The table that follows gathers 7 crystals of two elements together with their degree of spin polarisation near the Fermi level, Fermi velocity and net spin moment per atom. The values are not measured but calculated, with PW91 as implemented in VASP 6.6.1. I did not relax the structures with the method used for the properties but beforehand, with PBE. The mean atomic mass is derived from the formula of each crystal and not from the calculations.

| crystal | structure | mean atomic mass (u) | degree of spin polarisation (%) | mean Fermi velocity (×10⁵ m/s) | net moment per atom (μB) |
|---|---|---|---|---|---|
| FeNi | C2/m | 57.27 | 63.9 | 2.6 | 1.59 |
| Ti3Mo | Fm-3m | 59.89 | 3.8 | 2.9 | 0.36 |
| FeCo | P2_1/m | 57.39 | 68.0 | 3.0 | 2.16 |
| VAg3 | Cu3Au type | 93.64 | 33.0 | 3.4 | 0.87 |
| FeNi | R-3m | 57.27 | 57.6 | 3.4 | 1.59 |
| Fe2Ni | I4/mmm | 56.79 | 33.6 | 3.5 | 1.85 |
| CoIr | R-3m | 125.58 | 7.7 | 3.8 | 0.75 |

Of the crystals in the table, FeCo has the highest degree of spin polarisation near the Fermi level, 68.0 %, and Ti3Mo the lowest, 3.8 %. There is a tendency, though not a strict one, for the degree of spin polarisation near the Fermi level to increase with the net spin moment per atom. A counterexample: Fe2Ni (net spin moment per atom 1.85 μB, degree of spin polarisation near the Fermi level 33.6 %) and FeNi (C2/m) (net spin moment per atom 1.59 μB, degree of spin polarisation near the Fermi level 63.9 %). The net spin moment per atom of Fe2Ni is larger, yet its degree of spin polarisation near the Fermi level is lower. I have separated the 4 crystals that contain iron from the rest. Their mean degree of spin polarisation near the Fermi level is 55.8 %, against 14.8 % for the others.